Here we have calculated the density and volume per atom for 15 crystals that contain bismuth, using HISS as the method and the unnamed code as the program, and collected the results in a table. The mean atomic mass in the table is not a result of the calculations. It follows directly from the chemical formula.

```
crystal           structure  mean atomic mass (u)  density (g/cm³)  volume per atom (Å³)
AlCdBiTe                R3m                   119             5.99                  33.0
Al2GaCd3Bi3Te3           Cm                   123             6.18                  33.0
MgGeBi2               I-42d                   129             6.34                  33.7
AlGa2Cd3Bi3Te3           Cm                   126             6.36                  32.9
In2BiSb               P-4m2                   140             6.48                  35.9
GaCdBiTe                R3m                   130             6.54                  32.9
InBi            zinc blende                   162             7.17                  37.5
Gd4BiSbC4            P4/mmm                   101             8.13                  20.6
BiSb                    R3m                   165             8.16                  33.6
Gd4BiSbO4            P4/mmm                   102             8.26                  20.6
Ni4Sn2BiSb           I4/mmm                   100             9.32                  17.9
BiO2                   C2/c                    80             9.53                  14.0
Bi2SeO2              I4/mmm                   106             9.68                  18.2
Lu2BiN               P4/nmm                   143            10.86                  21.9
PtBi2                  Pa-3                   204            13.51                  25.1
```

The mean atomic mass and the volume per atom generally go up together here: where the mean atomic mass is higher, the volume per atom is usually larger too. We should not expect the rule to hold for every pair. For PtBi2 and MgGeBi2, the mean atomic mass values are 204 u and 129 u, so PtBi2 has the higher one, but the volume per atom values are 25.1 Å³ and 33.7 Å³, and the volume per atom of PtBi2 is smaller. Reading down the column, we find that the volume per atom is largest for InBi, at 37.5 Å³, and smallest for BiO2, at 14.0 Å³. Averaged over the 3 crystals that contain oxygen, the volume per atom is 17.6 Å³. For all the other crystals, the average is 29.8 Å³.